**Table of Poisson's ratio, bulk modulus and elastic constant C33 for crystals that contain cobalt**

Calculations with MACE-MPA-0 in MACE gave the Poisson's ratio, bulk modulus and elastic constant C33 shown here. The table contains 10 crystals that contain cobalt.

```
crystal      structure  Poisson's ratio  bulk modulus (GPa)  C33 (GPa)
Sc2CoPb         P4/mmm            0.317                  74      103.2
Co3PdSi4            R3            0.322                 223      369.5
Co2AgW          P4/mmm            0.341                 209      271.3
Al4CoPt           I422            0.327                 131      227.3
MnCo3            P-6m2            0.287                 184      363.4
Al2CoMo         P4/mmm            0.326                 172      202.6
TiCo2W          P4/mmm            0.330                 221      261.4
Sc5CoSb3      P6_3/mcm            0.282                  68       96.7
FeCo6Pt7        P4/mmm            0.298                 233      306.2
Nb3Co3Si2Ge        P-6            0.303                 207      298.0
```

The Poisson's ratio ranges from 0.282 for Sc5CoSb3 to 0.341 for Co2AgW. No clear link between the bulk modulus and the Poisson's ratio appears in these data.